The table below lists the density of states near the Fermi level and maximum shift of a host atom of 8 point defects in crystals that contain sulfur. All values were calculated with PBEsol in the unnamed plane-wave code.

| crystal | crystal structure | defect | DOS within 0.4 eV of the Fermi level (states/eV per atom) | max. shift of a host atom (Å) |
|---|---|---|---|---|
| Pd4S | P-42_1c | Pd-on-S antisite, cell of 40 atoms | 0.695 | 0.19 |
| TaSn2SeS5 | – | Se vacancy, sheet, cell of 35 atoms | 0.175 | 0.40 |
| ZnCuS2 | P3m1 | Zn-on-Cu antisite, +2% biaxial strain in the (0001) plane, cell of 36 atoms | 0.468 | 0.07 |
| CaFeSO | P6_3mc | Fe vacancy, cell of 31 atoms | 0.554 | 0.39 |
| Cu3AsS4 | P-43m | K interstitial, cell of 33 atoms | 0.388 | 1.49 |
| Sc3S2 | R-3m | Ar interstitial, cell of 36 atoms | 0.667 | 0.15 |
| Ni3S4 | Fd-3m | S-on-Ni antisite (4-fold site), cell of 28 atoms | 0.533 | 0.29 |
| CuAsS | Pnma | Ar interstitial, cell of 25 atoms | 0.172 | 1.96 |

The density of states near the Fermi level ranges from 0.172 states/eV per atom for the Ar interstitial in CuAsS to 0.695 states/eV per atom for the Pd-on-S antisite in Pd4S. In most cases, a higher density of states near the Fermi level goes together with a smaller maximum shift of a host atom. One exception: the Pd-on-S antisite in Pd4S has a higher density of states near the Fermi level than the Zn-on-Cu antisite in ZnCuS2 (0.695 states/eV per atom against 0.468 states/eV per atom), while the maximum shift of a host atom of the Pd-on-S antisite in Pd4S is larger (0.19 Å against 0.07 Å). The 3 crystals that contain copper have a mean density of states near the Fermi level of 0.343 states/eV per atom. For the others, the mean is 0.525 states/eV per atom. The Se vacancy in TaSn2SeS5 and the Ar interstitial in CuAsS have nearly the same density of states near the Fermi level (0.175 states/eV per atom and 0.172 states/eV per atom), yet their values of maximum shift of a host atom differ clearly: 0.40 Å and 1.96 Å.